### Table of minimum direct gaps for crystals that contain fluorine

The following values of minimum direct gaps were obtained from PBE0 calculations in VASP for 12 crystals that contain fluorine. The geometries used here come from a relaxation carried out beforehand with PBE+D3(BJ). Unlike the other columns, the mean atomic mass is not calculated but taken from the formula.

```
crystal	mean atomic mass (u)	minimum direct gap (eV)
NaYI2F2 (R3m)	67.3	2.255
YAgI2F2 (R3m)	81.4	2.546
Br2Cl3F3 (Cm)	40.4	3.753
HgF2 (rutile)	79.5	3.818
CdF2 (rutile)	50.1	5.679
ZrHfCl4F4 (P2)	48.8	6.168
SnF4 (P2/c)	38.9	6.332
InH4NF4 (I4/mcm)	20.9	6.755
GaH4NF4 (I4/mcm)	16.4	8.232
ScH4NF4 (I4/mcm)	13.9	8.892
AlH4NF4 (I4/mcm)	12.1	9.607
MgF2 (rutile)	20.8	9.977
```

Crystals with a larger minimum direct gap tend to have a lower mean atomic mass. An exception is found in CdF2 and Br2Cl3F3: although the minimum direct gap of CdF2 is larger (5.679 eV against 3.753 eV), its mean atomic mass is higher than that of Br2Cl3F3 (50.1 u against 40.4 u). For the 4 crystals that contain hydrogen, the minimum direct gap averages 8.371 eV. The other crystals average 5.066 eV.